Crystals of space group I4/m compared by band gap and maximum atomic spin moment

This section collects band gap and maximum atomic spin moment for 6 crystals of space group I4/m. The values are results of PBEsol calculations carried out with CP2K 2026.2. The geometries were taken from an earlier relaxation with r2SCAN.

| crystal | band gap (eV) | max. spin moment of an atom (μB) |
|---|---|---|
| Sr2HfRuO6 | 0.00 | 1.53 |
| Sr2NiSO6 | 0.00 | 1.67 |
| Sr2NiSeO6 | 0.00 | 1.63 |
| Sr2NiTeO6 | 0.31 | 1.68 |
| Sr2NiMoO6 | 0.77 | 1.67 |
| CuPb2TeO6 | 0.89 | 0.69 |

The band gap does not follow the maximum atomic spin moment in any evident way for this set of crystals. Although Sr2NiTeO6 and Sr2NiMoO6 are very close in maximum atomic spin moment, at 1.68 μB and 1.67 μB, their values of the band gap, 0.31 eV and 0.77 eV, are clearly apart.